Here we look at 8 crystals that contain cobalt. Their mean nearest-neighbour distance, density and degree of spin polarisation near the Fermi level were calculated with WC, using SIESTA, and are given in the table.

\begin{tabular}{lrrr}
\hline
crystal & mean nearest-neighbour distance (Å) & density (g/cm³) & degree of spin polarisation (\%) \\
\hline
CoMoSi4 (Cmmm) & 2.5338 & 5.76 & 1.19 \\
CoRu3 (Imm2) & 2.5697 & 11.81 & 5.87 \\
HfCo (CsCl type) & 2.6890 & 13.17 & 14.02 \\
CoNiRu2 (P2/m) & 2.5057 & 10.65 & 18.22 \\
AlCo (R-3m) & 2.4739 & 5.94 & 33.92 \\
CoPt (P4/mmm) & 2.6303 & 16.19 & 64.22 \\
Fe3Co2Ni (P4/mmm) & 2.4295 & 8.57 & 71.84 \\
CoAg (P4/mmm) & 2.6438 & 9.97 & 73.76 \\
\hline
\end{tabular}

The degree of spin polarisation near the Fermi level ranges from 1.19 % for CoMoSi4 up to 73.76 % for CoAg. Comparing the density with the degree of spin polarisation near the Fermi level does not show a clear pattern for these crystals.